## A table of electron affinity and band gap for films that contain arsenic

Using HSE06@PBE in GPAW, we calculated the electron affinity and band gap of 15 films that contain arsenic, and the results are listed below. The structures used here had been relaxed beforehand with a different method, PBE.

```
crystal            crystal structure                    film  electron affinity (eV)  band gap (eV)
In6BiSb2AsP2(100)                  –  9 Å, Bi at the surface                     3.8          0.714
AlGa5As6(010)                     Cm                   6.1 Å                     4.5          0.937
AlGa2As3(11-20)                 P3m1                   6.1 Å                     4.6          0.946
Ga6As5P(010)                      Cm                   6.1 Å                     4.5          0.966
Al2Ga3As3P2(100)                Imm2                   6.0 Å                     4.7          1.008
ZnAs(100)                       Pbca                   8.6 Å                     4.1          1.342
AlAs(110)                zinc blende                  10.1 Å                     4.3          1.439
Ga3As2P(010)                    Imm2                  12.0 Å                     3.7          1.653
Li3As(11-20)                  P6/mmm                   4.5 Å                     2.2          1.693
Al2GaAsP2(010)                  Imm2                  17.8 Å                     4.0          1.724
Al5GaAs4P2(010)                   Cm                  12.0 Å                     4.0          1.726
AlGa3AsP3(010)                    Cm                   7.9 Å                     3.8          1.955
Ga2InAsP2(100)                  Imm2                   4.0 Å                     3.3          2.474
AlGa3As2P2(010)                   Cm                   4.0 Å                     3.4          2.524
Mg2AsI(11-20)                    R3m                   4.5 Å                     3.1          2.578
```

In most cases, the crystals with a larger band gap show a smaller electron affinity. Exceptions exist. Take AlAs(110): its band gap, 1.439 eV, is larger than that of In6BiSb2AsP2(100), 0.714 eV. Yet its electron affinity, 4.3 eV, is larger than that of In6BiSb2AsP2(100), 3.8 eV. Of all entries, Al2Ga3As3P2(100) has the largest electron affinity at 4.7 eV, and Li3As(11-20) has the smallest electron affinity at 2.2 eV.